Here are 11 films that contain molybdenum with their work function, density of states near the Fermi level and surface energy. The values were calculated with PBE, using SIESTA 5.4.2.

```
crystal      crystal structure    film  work function (eV)  DOS within 0.2 eV of the Fermi level (states/eV per atom)  surface energy (J/m²)
IrMo(110)                 Pmma   5.9 Å                 4.0                                                      1.032                   3.39
Mo3B2(100)              P4/mbm   9.0 Å                 4.1                                                      0.474                   3.17
WMo(100)                  Cmmm   9.5 Å                 3.4                                                      0.999                   3.77
W2MoN3(010)                 Cm   5.7 Å                 4.2                                                      0.392                   1.92
NbMo(100)                 Cmmm  11.3 Å                 3.2                                                      1.278                   3.20
WMo6(110)                 C2/m  13.0 Å                 3.9                                                      0.767                   3.16
CoMoSi(110)       half-Heusler   3.9 Å                 4.4                                                      1.144                   2.22
W3Mo4(001)                C2/m  15.7 Å                 3.3                                                      0.730                   3.31
RuMo(11-20)            WC type   4.2 Å                 3.7                                                      1.352                   2.77
CrMoO4(100)               Cmmm   6.5 Å                 5.6                                                      0.546                   0.93
Mo2C(010)                 Pbcn   6.1 Å                 3.8                                                      0.771                   3.12
```

The work function is largest for CrMoO4(100) (5.6 eV) and smallest for NbMo(100) (3.2 eV). As a rough guide, the crystals whose work function is larger are mostly the ones whose surface energy is lower. An example that does not fit is IrMo(110), whose work function of 4.0 eV is larger than the 3.7 eV of RuMo(11-20), while its surface energy, at 3.39 J/m², is higher than the 2.77 J/m² of RuMo(11-20). The same kind of exception shows up for Mo3B2(100) and Mo2C(010). Going by work function, Mo3B2(100) is ahead with 4.1 eV to 3.8 eV, and still its surface energy of 3.17 J/m² is higher than the 3.12 J/m² we get for Mo2C(010).